For 19 crystals that contain fluorine, the table lists volume per atom and band gap as calculated at the LDA level in SIESTA.

| crystal | structure | volume per atom (Å³) | band gap (eV) |
|---|---|---|---|
| Li3Ag3BrF5 | P3m1 | 11.621 | 0.0 |
| Ag2F | CdI2 type | 13.818 | 0.0 |
| Ti2Pb2P3F3 | Pmmm | 16.936 | 0.0 |
| CsK3Ag4F12 | P422 | 15.468 | 0.0 |
| LiCu2F4 | spinel | 10.825 | 0.0 |
| NbSe2F | P4/mmm | 24.445 | 0.0 |
| Cd3Br4F2 | I4/mmm | 28.256 | 1.8 |
| Ba3In2O5F2 | I4/mmm | 16.093 | 1.9 |
| Cd2HgF6 | P-3m1 | 12.819 | 2.0 |
| Cd2HgF6 | Immm | 12.816 | 2.1 |
| RbNaPb2F6 | P4/mmm | 19.564 | 2.3 |
| Mg2CdPbF8 | I4/mmm | 12.092 | 3.8 |
| SrCdF4 | R-3m | 13.882 | 4.1 |
| CaClF | P4/nmm | 15.896 | 5.5 |
| MgF2 | fluorite | 9.693 | 6.3 |
| SrCaF4 | Imma | 13.950 | 6.9 |
| NaMgF3 | Pnma | 10.713 | 7.0 |
| RbYF4 | R-3m | 15.807 | 7.1 |
| YF3 | Immm | 14.021 | 7.2 |

Sorting by band gap does not bring the volume per atom into any clear order. Averaged over the 3 crystals that contain silver, the band gap is 0.0 eV. For the rest it is 3.6 eV.